Using VASP with r2SCAN, the effective hole mass and minimum direct gap were calculated for 18 crystals of space group R3m, and the table below gives the values.

| crystal | hole mass (mₑ) | minimum direct gap (eV) |
|---|---|---|
| Ga4CdSb4Se | 0.07 | 0.374 |
| Na2Zr3Cl8 | 2.81 | 0.674 |
| Cd7Te5Se2 | 0.24 | 0.717 |
| Al2B3As5 | 0.31 | 0.841 |
| Zn3GaInO6 | 0.85 | 0.868 |
| YTaNi2Sn2 | 0.66 | 0.944 |
| NaGeNO | 1.37 | 0.972 |
| GaInP2 | 0.20 | 1.078 |
| CdSnSe2 | 0.70 | 1.111 |
| ZnCd4Te5 | 0.22 | 1.136 |
| Al2Ga3As5 | 0.18 | 1.322 |
| Lu2YAlN4 | 0.39 | 1.555 |
| AlInCdO4 | 2.79 | 1.612 |
| B2SbP | 0.24 | 1.688 |
| Al2In3P5 | 0.28 | 1.696 |
| Zn5Se2S3 | 0.42 | 2.042 |
| Al7As3P4 | 0.42 | 2.549 |
| ZrHf2GeO8 | 1.11 | 2.804 |

Of all the entries, ZrHf2GeO8 reaches the largest minimum direct gap and Ga4CdSb4Se the smallest minimum direct gap, at 2.804 eV and 0.374 eV respectively. As far as this table shows, the minimum direct gap cannot be told from the effective hole mass.